## Point defects in crystals that contain aluminium: change in volume per atom and density of states near the Fermi level

This table gives change in volume per atom and density of states near the Fermi level for 10 point defects in crystals that contain aluminium, all values calculated with r2SCAN in VASP.

| crystal | crystal structure | defect | change in volume (%) | DOS within 0.4 eV of the Fermi level (states/eV per atom) |
|---|---|---|---|---|
| Ba5Al5Pb | P-6m2 | In-doped, cell of 33 atoms | 0.69 | 0.417 |
| Al6Ni3PtRu2 | P4/mmm | 16.7% Ge | 1.46 | 0.399 |
| Al | fcc | Bi-doped, cell of 36 atoms | 3.34 | 0.367 |
| Hf2Ti2AlN3 | P6_3/mmc | 16.7% As | 7.38 | 0.343 |
| Al2Pt | antifluorite | Pd-doped, cell of 24 atoms | 0.01 | 0.373 |
| Ti4AlSi3 | I4/mmm | 8.33% As | 0.80 | 0.579 |
| NbAl2Ru | I-4m2 | 20% Zr | 1.27 | 0.435 |
| AlMoB | Cmcm | 25% Ga | 0.01 | 0.208 |
| Ti4AlRu5 | P4/mmm | 25% Hf | 3.36 | 0.262 |
| TaNb2Al12Mo | Pmmm | 4.17% Ge | −0.03 | 0.299 |

The table shows no clear relation between density of states near the Fermi level and change in volume per atom. Of the crystals listed, Ti4AlSi3 with 8.33% As has the highest density of states near the Fermi level (0.579 states/eV per atom) and AlMoB with 25% Ga the lowest density of states near the Fermi level (0.208 states/eV per atom).